**Ionisation energy, band gap and electron affinity across single layers**

Below are ionisation energy, band gap and electron affinity of 12 single layers. None of the values is measured. They were computed in Quantum ESPRESSO with LDA. All crystal structures come from an earlier relaxation with r2SCAN.

\begin{tabular}{lrrr}
\hline
crystal & ionisation energy (eV) & band gap (eV) & electron affinity (eV) \\
\hline
AlTe & 5.025 & 1.384 & 3.6 \\
AlGaTe2 & 5.184 & 1.261 & 3.9 \\
GaTe & 5.207 & 0.940 & 4.3 \\
SnO & 5.704 & 2.961 & 2.7 \\
NbS2I2 & 5.721 & 1.449 & 4.3 \\
GeP & 5.850 & 1.541 & 4.3 \\
NbS2Br2 & 5.853 & 1.574 & 4.3 \\
NbS2Cl2 & 5.895 & 1.642 & 4.3 \\
SiP & 5.959 & 1.719 & 4.2 \\
W2MoS6 & 6.051 & 1.641 & 4.4 \\
ZrS3 & 6.194 & 1.056 & 5.1 \\
SbBrO & 7.026 & 1.698 & 5.3 \\
\hline
\end{tabular}

The trend is positive. A larger electron affinity usually comes with a higher ionisation energy. GaTe goes against this trend. Its electron affinity is larger than that of SiP, 4.3 eV against 4.2 eV. Yet its ionisation energy is lower, 5.207 eV against 5.959 eV. The largest electron affinity belongs to SbBrO, at 5.3 eV. The smallest belongs to SnO, at 2.7 eV.